The table lists the densities of states near the Fermi level of 14 crystals that contain arsenic, calculated with AM05 in Quantum ESPRESSO. The structures had been relaxed beforehand with PBEsol. No calculation is needed for the mean atomic mass, which the formula fixes.

```
crystal              DOS within 0.2 eV of the Fermi level (states/eV per atom)  mean atomic mass (u)
CoAuSi2As2 (R3m)                                                         0.586                  77.0
CoCuSi2As2 (R3m)                                                         0.555                  54.7
CdCoSi2As2 (R3m)                                                         0.553                  62.9
ZnCoSi2As2 (R3m)                                                         0.461                  55.1
BaAg2As2 (I4/mmm)                                                        0.406                 100.6
MgSiAsP (R3m)                                                            0.374                  39.6
CsZn4Bi2As (P4/mmm)                                                      0.274                 110.9
Ag3As (P6_3/mmc)                                                         0.228                  99.6
BaMn2As2 (I4/mmm)                                                        0.224                  79.4
MgAuAs (P6_3mc)                                                          0.198                  98.7
WMoAs2P2 (Cm)                                                            0.184                  81.9
B3SbAs2N2 (P3m1)                                                         0.157                  41.5
InB3As2N2 (P3m1)                                                         0.065                  40.6
AlB3As2N2 (P3m1)                                                         0.037                  29.7
```

The highest density of states near the Fermi level in the table belongs to CoAuSi2As2 (0.586 states/eV per atom), the lowest to AlB3As2N2 (0.037 states/eV per atom). Within this set, mean atomic mass and density of states near the Fermi level appear unrelated.